# Table of aluminium vacancies with defect formation energy, outward shift of the neighbours and maximum shift of a host atom

Below are 15 aluminium vacancies. Their defect formation energy, outward shift of the neighbours and maximum shift of a host atom were calculated with PBEsol. The program was the unnamed code.

| crystal | crystal structure | defect | defect formation energy (eV) | mean outward shift of neighbours (Å) | max. shift of a host atom (Å) |
|---|---|---|---|---|---|
| AlP | wurtzite | Al vacancy, cell of 47 atoms | 4.043 | -0.1 | 0.133 |
| Al3GaO6 | Cm | Al vacancy (site 1 of 3), cell of 29 atoms | 12.760 | 0.2 | 0.402 |
| Ti2AlCuO6 | R3 | Al vacancy, cell of 39 atoms | 6.354 | 0.2 | 0.243 |
| AlGa2InSb4 | Pmm2 | Al vacancy, cell of 31 atoms | 2.077 | -0.4 | 0.417 |
| Al5NiCu | R3m | Al vacancy (site 3 of 5), cell of 27 atoms | 0.898 | 0.0 | 0.053 |
| ZrAl3 | I4/mmm | Al vacancy (site 1 of 3), cell of 39 atoms | 2.073 | 0.0 | 0.081 |
| MnAl2Ni | P4/mmm | Al vacancy, cell of 31 atoms | 2.933 | -0.1 | 0.113 |
| Al6CoNiCu2 | P3m1 | Al vacancy (next to 6 Al, 4 Cu and 1 Ni), cell of 29 atoms | 2.415 | 0.0 | 0.118 |
| AlB2AsP2 | Cm | Al vacancy, +3% biaxial strain in the (10-10) plane, cell of 23 atoms | -0.776 | -0.2 | 0.461 |
| AlAs | NiAs type | Al vacancy, cell of 71 atoms | 1.185 | 0.0 | 0.200 |
| Al5Ni3 | C2/m | Al vacancy (next to 6 Al and 6 Ni), cell of 31 atoms | 0.835 | 0.0 | 0.233 |
| Al4CoCu2Ir | Cmm2 | Al vacancy (site 2 of 3), cell of 31 atoms | 2.745 | 0.0 | 0.086 |
| Ti2NbAl9 | C2/m | Al vacancy (site 5 of 5), cell of 35 atoms | 2.755 | 0.0 | 0.106 |
| Nb2AlC | P6_3/mmc | Al vacancy, cell of 31 atoms | 3.409 | 0.0 | 0.074 |
| LaYAl6 | P-6m2 | Al vacancy (site 1 of 2), cell of 47 atoms | 1.685 | 0.0 | 0.100 |

Sort the crystals by outward shift of the neighbours. The maximum shift of a host atom then follows no clear trend. The maximum shift of a host atom ranges from 0.053 Å for the Al vacancy in Al5NiCu to 0.461 Å for the Al vacancy in AlB2AsP2.

The defect energies assume neutral defects. They also assume that atoms go to or come from the pure elements.